The table lists the mean nearest-neighbour distance, band gap and ionisation energy of 7 films that contain silicon, calculated with WC in SIESTA.

| crystal | crystal structure | film | mean nearest-neighbour distance (Å) | band gap (eV) | ionisation energy (eV) |
|---|---|---|---|---|---|
| SnSiO4(010) | Cmmm | 6.4 Å | 1.8644 | 1.365 | 7.64 |
| Si3F(111) | – | 10 Å, H-capped, F at the surface | 2.0006 | 0.832 | 6.59 |
| Si3N4(0001) | P6_3/m | 5.9 Å | 1.6758 | 2.187 | 6.17 |
| Si3Cl(111) | – | 10 Å, H-capped, Cl at the surface | 2.2279 | 0.860 | 5.59 |
| Si3Br(111) | – | 10 Å, H-capped, Br at the surface | 2.3084 | 0.793 | 5.16 |
| Si7C(11-20) | P3m1 | 3.6 Å | 2.1209 | 0.711 | 5.02 |
| Y2Si3N4O3(100) | P-42_1m | 11.5 Å | 1.7604 | 1.622 | 4.48 |

The band gap is largest for Si3N4(0001) and smallest for Si7C(11-20). In most cases, the crystals with the larger band gap have the smaller mean nearest-neighbour distance. The tendency does not hold for Si3Cl(111) and Si3F(111). Although Si3Cl(111) has a larger band gap, 0.860 eV compared with 0.832 eV, its mean nearest-neighbour distance of 2.2279 Å is larger than the 2.0006 Å of Si3F(111).